Table of lattice parameter a and maximum zone-centre phonon frequency without LO shift for crystals of space group R3m that contain carbon

Here we list lattice parameter a and maximum zone-centre phonon frequency without LO shift for 6 crystals of space group R3m that contain carbon. The calculations used r2SCAN+rVV10 and were run in VASP 6.6.1. The column for mean atomic mass is taken from the formula. No calculation was needed for it.

```
crystal,mean atomic mass (u),a (Å),"max. phonon at Γ, no LO shift (cm⁻¹)"
SiSnC2,42.70,3.3094,875.73
ZrSiC2,35.83,3.2665,864.75
NbSiC2,36.25,3.1661,846.04
TaSiC2,58.26,3.1654,824.41
GeSiC2,31.18,3.1500,905.30
PtSiSnC,88.47,3.1064,768.25
```

As a rule of thumb, a higher maximum zone-centre phonon frequency without LO shift comes with a lower mean atomic mass in this table. Some crystals do not follow it. One exception is SiSnC2. It has a higher maximum zone-centre phonon frequency without LO shift than ZrSiC2 (875.73 cm⁻¹ against 864.75 cm⁻¹), but its mean atomic mass is higher (42.70 u against 35.83 u).